## Computed elastic constant C12, Fermi velocity and Debye temperature, crystals of space group P-3m1 that contain carbon

The table lists the elastic constant C12, Fermi velocity and Debye temperature of 10 crystals of space group P-3m1 that contain carbon, calculated with PBEsol in VASP.

| crystal | C12 (GPa) | mean Fermi velocity (×10⁵ m/s) | elastic Debye temperature (K) |
|---|---|---|---|
| Hf2PC | 115.84 | 3.401 | 366.9 |
| Zr2BC | 125.77 | 5.163 | 587.9 |
| HfMoC2 | 125.92 | 3.323 | 559.4 |
| TiNbC2 | 142.20 | 4.768 | 754.8 |
| VMoC2 | 156.69 | 3.116 | 813.1 |
| HfNbC2 | 136.50 | 5.286 | 568.6 |
| ZrNbC2 | 135.09 | 5.027 | 639.2 |
| WMoC2 | 260.06 | 3.608 | 675.9 |
| TaVC2 | 124.93 | 3.391 | 636.8 |
| VWC2 | 150.48 | 3.408 | 692.0 |

WMoC2 has the highest elastic constant C12 in the table, 260.06 GPa. Hf2PC has the lowest elastic constant C12, 115.84 GPa. Where the elastic constant C12 is higher, the Debye temperature tends to be higher as well. HfMoC2 breaks this tendency: its elastic constant C12 is higher than that of TaVC2 (125.92 GPa against 124.93 GPa), yet its Debye temperature is lower (559.4 K against 636.8 K). Across TiNbC2 142.20 GPa, ZrNbC2 135.09 GPa, HfNbC2 136.50 GPa, where one element moves down its group, the elastic constant C12 shows no steady trend.